For 11 crystals with the cubic perovskite structure, the density, formation energy and lattice parameter a were calculated with PET-MAD-S 1.6+D3(BJ), using UPET 0.3.1. The results are given in the following table.

```
crystal  density (g/cm³)  formation energy (eV/atom)   a (Å)
NaCdF3              3.94                      −2.505  4.3294
CsPbCl3             4.12                      −1.827  5.6434
CsPbF3              5.92                      −2.741  4.8126
CsCdF3              5.67                      −2.774  4.4563
RbMgF3              4.21                      −3.609  4.0377
RbCdF3              5.00                      −2.758  4.3920
CsMgF3              4.89                      −3.518  4.1754
KMgF3               3.22                      −3.647  3.9582
CsPbI3              4.79                      −1.381  6.2996
CsPbBr3             4.69                      −1.650  5.8994
KCdF3               4.17                      −2.722  4.3609
```

The formation energy and the lattice parameter a tended to rise together: where the formation energy was higher, the lattice parameter a was usually larger as well. An exception to this tendency was NaCdF3: its formation energy was higher than that of CsCdF3 (−2.505 eV/atom against −2.774 eV/atom), yet its lattice parameter a was smaller (4.3294 Å against 4.4563 Å). Among these crystals, KMgF3 had the smallest lattice parameter a (3.9582 Å) and CsPbI3 the largest (6.2996 Å).